For 16 crystals of space group P4/mmm that contain sulfur, the Debye temperature and bulk modulus were calculated with PET-OMAD-S. The calculations were performed with UPET 0.3.1, and the results are collected in the table.

```
crystal  elastic Debye temperature (K)  bulk modulus (GPa)
Pb2SeS                          189.58               50.09
Na4SeS                          292.38               24.96
GaInS2                          255.16               66.57
Y2SeS                           295.87               95.19
InTlSeS                         165.80               56.79
La2SeS                          199.13               62.26
HgPbTeS                         165.43               50.50
BaCaS2                          315.46               50.96
TiSF2                           547.90               97.69
Sc2SeS                          412.18               95.32
KCu4S3                          248.24               50.03
SrCaS2                          376.77               56.12
WSO2                            510.34              176.72
SnSF2                           367.43               61.40
YScS2                           407.51               98.71
WS2O                            415.65              135.63
```

With 547.90 K, TiSF2 has the highest Debye temperature of all crystals in the table, whereas the Debye temperature of HgPbTeS is lowest, at 165.43 K. In general, a higher Debye temperature is accompanied by a higher bulk modulus. One deviation from the trend is found when Na4SeS is compared with InTlSeS: with a higher Debye temperature (292.38 K against 165.80 K), Na4SeS nevertheless has a bulk modulus that is lower (24.96 GPa against 56.79 GPa). Although the Debye temperatures of Na4SeS and Y2SeS are almost equal, at 292.38 K and 295.87 K, their bulk moduli are clearly different, at 24.96 GPa and 95.19 GPa.